We collect here the volume per atom and effective hole mass of 10 crystals of four elements. r2SCAN calculations in VASP 6.6.1 provide every value.

```
crystal              volume per atom (Å³)  hole mass (mₑ)
Sc2AlInN4 (Pmm2)                   11.061            0.59
Al3InSb2As2 (P-4m2)                27.482            0.19
ZnIn4P4S (R3m)                     24.675            0.23
Ge4SnTe2S3 (R3m)                   24.728            0.37
AlIn5As4P2 (Pmm2)                  26.497            0.13
GaCuSeS (Pmm2)                     20.130            0.28
Cs3SnPb2I9 (P-3m1)                 49.982            0.12
La2MgTiO6 (P4/mmm)                 11.984            1.00
Na2SrSiS4 (I-42m)                  23.371            1.25
MgCd2Hg3S6 (P3m1)                  25.305            0.27
```

At the top of the range in effective hole mass stands Na2SrSiS4 with 1.25 mₑ. At the bottom stands Cs3SnPb2I9 with 0.12 mₑ. The table shows a tendency for the volume per atom to decrease as the effective hole mass increases. One exception involves Na2SrSiS4 and Sc2AlInN4. Although Na2SrSiS4 has the larger effective hole mass, with 1.25 mₑ against 0.59 mₑ, its volume per atom of 23.371 Å³ is larger than that of Sc2AlInN4, 11.061 Å³.